The table lists the minimum direct gaps of 8 crystals of space group P6_3/mmc, which we calculate with LDA (VWN) in FLEUR. We use crystal structures that were previously relaxed with PBE. We take the mean atomic mass from the formula, so it does not depend on the calculations.

| crystal | minimum direct gap (eV) | mean atomic mass (u) |
|---|---|---|
| AlN | 3.302 | 20.5 |
| MgS2 | 0.870 | 29.5 |
| LiCuS | 0.709 | 34.2 |
| SrTiO3 | 1.717 | 36.7 |
| Cs2O | 1.149 | 93.9 |
| Cs2S | 1.938 | 99.3 |
| Cs2Se | 1.597 | 114.9 |
| Cs2Te | 1.384 | 131.1 |

AlN has the largest minimum direct gap in the table (3.302 eV), and LiCuS has the smallest minimum direct gap (0.709 eV). We find no clear connection between the mean atomic mass and the minimum direct gap of these crystals. Moving one element down its group gives the series Cs2O 1.149 eV, Cs2S 1.938 eV, Cs2Se 1.597 eV, Cs2Te 1.384 eV, but the minimum direct gap does not change in one direction.